Calculated values for crystals of space group R-3 that contain oxygen: mean nearest-neighbour distance and lattice parameter c

For 8 crystals of space group R-3 that contain oxygen, the mean nearest-neighbour distance and lattice parameter c were computed with the unnamed code using r2SCAN. The values are collected in the table below. Unlike the other columns, the mean atomic mass requires no calculation, since it is fixed by the formula.

<table>
<tr><th>crystal</th><th>mean nearest-neighbour distance (Å)</th><th>c (Å)</th><th>mean atomic mass (u)</th></tr>
<tr><td>CaMgC2O6</td><td>1.4740</td><td>15.936</td><td>18.4</td></tr>
<tr><td>CaZnC2O6</td><td>1.4751</td><td>16.012</td><td>22.5</td></tr>
<tr><td>CaCdC2O6</td><td>1.4946</td><td>16.616</td><td>27.3</td></tr>
<tr><td>ScGaB2O6</td><td>1.5135</td><td>14.809</td><td>23.2</td></tr>
<tr><td>ScVB2O6</td><td>1.5179</td><td>14.929</td><td>21.4</td></tr>
<tr><td>ScInB2O6</td><td>1.5314</td><td>15.389</td><td>27.7</td></tr>
<tr><td>LuScB2O6</td><td>1.5382</td><td>15.721</td><td>33.8</td></tr>
<tr><td>Ba2LaRuO6</td><td>2.1634</td><td>14.678</td><td>61.1</td></tr>
</table>

The lattice parameter c ranges from 14.678 Å for Ba2LaRuO6 to 16.616 Å for CaCdC2O6. Broadly speaking, mean nearest-neighbour distance and lattice parameter c move in opposite directions: the crystals whose mean nearest-neighbour distance is larger mostly show a smaller lattice parameter c.

Counter to this trend, the mean nearest-neighbour distance of LuScB2O6 (1.5382 Å) is larger than that of ScGaB2O6 (1.5135 Å), and yet the lattice parameter c of LuScB2O6 (15.721 Å) is larger than that of ScGaB2O6 (14.809 Å). Splitting the table, one finds a mean lattice parameter c of 16.188 Å among the 3 crystals that contain calcium and of 15.105 Å among the others.